For 13 crystals of space group Immm we calculated the Poisson's ratio and volume per atom with PBEsol, using VASP, and collected the results in the table below. The column with the mean atomic mass was not calculated. It is simply worked out from the chemical formula.

```
crystal    Poisson's ratio  mean atomic mass (u)  volume per atom (Å³)
Si3SnO8              0.256                 27.58                   9.0
WGe3O8               0.239                 44.14                  10.1
GaIn2N3              0.257                 56.90                  11.6
WSn3O8               0.286                 55.66                  12.3
Sn3PbO8              0.315                 57.61                  12.7
Ca2PdO3              0.275                 39.10                  12.9
Al8RuOs3             0.204                 73.97                  13.8
Sr2PdO3              0.261                 54.94                  14.8
AgW3                 0.346                164.85                  15.9
Ba2PdO3              0.295                 71.51                  17.0
Mg3Zn2Se5            0.275                 59.85                  19.5
InAs                 0.330                 94.87                  22.6
Ag5I2Cl3             0.410                 89.95                  22.9
```

Across the table, a higher Poisson's ratio tends to go with a larger volume per atom. Sn3PbO8 and Mg3Zn2Se5 are an example where the tendency fails: the Poisson's ratio of Sn3PbO8 is higher (0.315 against 0.275), and still its volume per atom, 12.7 Å³, is smaller than the 19.5 Å³ found for Mg3Zn2Se5. Likewise, the Poisson's ratio of GaIn2N3 (0.257) is higher than the Poisson's ratio of Al8RuOs3 (0.204), whereas the volume per atom of GaIn2N3 (11.6 Å³) is smaller than that of Al8RuOs3 (13.8 Å³). A nearly equal Poisson's ratio does not mean a similar volume per atom. Si3SnO8 has 0.256 and 9.0 Å³, Sr2PdO3 has 0.261 and 14.8 Å³. Not every group series is regular. In Ca2PdO3 0.275, Sr2PdO3 0.261, Ba2PdO3 0.295, with one element moving down its group, the Poisson's ratio does not rise or fall steadily. Ag5I2Cl3 has the highest Poisson's ratio in the table, at 0.410. The lowest Poisson's ratio belongs to Al8RuOs3, at 0.204.